**Calculated gap between filled and empty levels and substitution energy for nitrogen-doped crystals**

The gap between filled and empty levels and substitution energy of 7 nitrogen-doped crystals are tabulated below. I obtained them from calculations with rVV10, carried out in the unnamed code.

```
crystal    crystal structure                     defect  gap between filled and empty levels (eV)  substitution energy (eV)
Mo2TeSeS2               P3m1  N-doped, cell of 36 atoms                                       0.0                       1.1
W2Mo2TeS7               P3m1  N-doped, cell of 36 atoms                                       0.0                       1.9
Ge2SeS                Pmn2_1  N-doped, cell of 32 atoms                                       0.0                       2.3
HgO                     Pnma  N-doped, cell of 32 atoms                                       0.7                       3.6
GeSnO2                P4/nmm  N-doped, cell of 32 atoms                                       0.0                       3.6
CrO3                    Ama2  N-doped, cell of 32 atoms                                       0.6                       4.4
MoO3                  P2_1/m  N-doped, cell of 32 atoms                                       0.8                       4.5
```

Of all entries, N-doped MoO3 shows the highest substitution energy (4.5 eV), while N-doped Mo2TeSeS2 shows the lowest substitution energy (1.1 eV). Gap between filled and empty levels and substitution energy broadly move together. Most crystals with a larger gap between filled and empty levels also have a higher substitution energy.

Not every crystal fits. Compared with N-doped CrO3, N-doped HgO has a larger gap between filled and empty levels (0.7 eV versus 0.6 eV) but a lower substitution energy (3.6 eV versus 4.4 eV). Crystals that contain sulfur (3 of them) average 1.8 eV in substitution energy, while the remaining ones average 4.0 eV.